# Surface energy and mean nearest-neighbour distance for a set of films with (0001) faces

This table covers 11 films with (0001) faces. The columns give surface energy and mean nearest-neighbour distance, calculated with PET-MAD-S 1.6 using UPET 0.3.1.

| crystal | crystal structure | film | surface energy (J/m²) | mean nearest-neighbour distance (Å) |
|---|---|---|---|---|
| CO2(0001) | P3_221 | 7.7 Å | -0.87 | 1.326 |
| Si3N4(0001) | P6_3/m | 5.9 Å | 2.89 | 1.654 |
| MgGeO3(0001) | R-3 | 9.3 Å | 1.13 | 1.890 |
| Mo2P2O(0001) | R-3m | 6.2 Å | 1.17 | 2.061 |
| NbMo3(0001) | R-3m | 3.7 Å | 2.97 | 2.479 |
| TaSiGe(0001) | P3_212 | 6.7 Å | 1.99 | 2.587 |
| IrRu(0001) | P-3m1 | 8.6 Å | 2.28 | 2.622 |
| Pt2Bi3Sb(0001) | R-3 | 11.9 Å | 0.96 | 2.753 |
| BaMo3Te3(0001) | P6_3/m | 4.6 Å | 0.76 | 2.773 |
| Ag(0001) | hcp | 7.1 Å | 0.91 | 2.900 |
| Zr(0001) | P6/mmm | 11.4 Å | 2.29 | 2.988 |

For the mean nearest-neighbour distance, CO2(0001) marks the low end of the table and Zr(0001) the high end. Between the surface energy and the mean nearest-neighbour distance, this table shows no clear connection.